### Films with (11-20) faces: calculated ionisation energy, surface energy and minimum direct gap

Calculations with PBEsol in VASP have given us the ionisation energy, surface energy and minimum direct gap of 11 films with (11-20) faces, which are set out in the table below.

| crystal | crystal structure | film | ionisation energy (eV) | surface energy (J/m²) | minimum direct gap (eV) |
|---|---|---|---|---|---|
| GeTe(11-20) | R3m | 22.9 Å | 4.646 | 0.38 | 0.43 |
| ZnSnTeSe(11-20) | R3m | 6.1 Å | 4.558 | 0.38 | 0.43 |
| AlGa4P5(11-20) | R3m | 5.8 Å | 5.458 | 0.96 | 0.51 |
| GaInN2(11-20) | R3m | 5.0 Å | 5.177 | 1.55 | 0.66 |
| GaIn4Sb5(11-20) | R3m | 9.1 Å | 4.591 | 0.43 | 0.82 |
| Ca2SbBr(11-20) | P-6m2 | 7.9 Å | 3.870 | 0.32 | 1.33 |
| Zn3HgS4(11-20) | P3m1 | 9.6 Å | 5.802 | 0.33 | 1.67 |
| Hg2PBr(11-20) | R3m | 6.4 Å | 5.684 | 0.12 | 1.68 |
| ZnTe(11-20) | wurtzite | 10.7 Å | 5.280 | 0.30 | 1.95 |
| MgBeHgS3(11-20) | P3m1 | 5.8 Å | 5.850 | 0.34 | 2.12 |
| KNaI2(11-20) | R-3m | 4.7 Å | 5.659 | 0.16 | 3.68 |

Taking the mean minimum direct gap separately, we obtain 0.66 eV for the 3 crystals that contain gallium and 1.66 eV for all others. Looking across the table, the minimum direct gap and the surface energy mostly move in opposite directions, so that a larger minimum direct gap usually comes with a lower surface energy. This tendency does not hold everywhere. GaInN2(11-20) has a larger minimum direct gap than GeTe(11-20) (0.66 eV against 0.43 eV), yet its surface energy of 1.55 J/m² is higher than the 0.38 J/m² of GeTe(11-20).